Below are 10 crystals of the Cu3Au type with their lattice parameter a and density, all calculated with WC using GPAW 26.7.0.

| crystal | a (Å) | density (g/cm³) |
|---|---|---|
| VZn3 | 3.77 | 7.66 |
| Mn3Ge | 3.61 | 8.39 |
| NbZn3 | 3.88 | 8.21 |
| Ti3Sn | 4.11 | 6.25 |
| YSn3 | 4.65 | 7.36 |
| YPb3 | 4.81 | 10.63 |
| NbRh3 | 3.86 | 11.60 |
| TiIr3 | 3.84 | 18.30 |
| Au3Pd | 4.06 | 17.34 |
| CaBi3 | 4.92 | 9.29 |

In this table, lattice parameter a and density show no clear relation. NbRh3 and TiIr3 nearly match in lattice parameter a (3.86 Å, 3.84 Å). In density they clearly do not (11.60 g/cm³, 18.30 g/cm³).